The table lists effective electron mass and lattice parameter c for 6 crystals of the CdI2 type. All values were calculated with rev-vdW-DF2 in Quantum ESPRESSO.

```
crystal  electron mass (mₑ)  c (Å)
GeI2                  0.282   6.90
SiS2                  0.371   5.84
ZrS2                  0.599   5.83
HfSe2                 0.419   6.19
PdO2                  0.719   4.17
HfS2                  0.562   5.84
```

Effective electron mass and lattice parameter c tend to move in opposite directions. A larger effective electron mass usually comes with a smaller lattice parameter c. Against the trend, HfSe2 has a larger effective electron mass than SiS2, 0.419 mₑ against 0.371 mₑ, and a lattice parameter c that is larger, 6.19 Å against 5.84 Å. Of all entries, GeI2 shows the largest lattice parameter c (6.90 Å) and PdO2 the smallest (4.17 Å).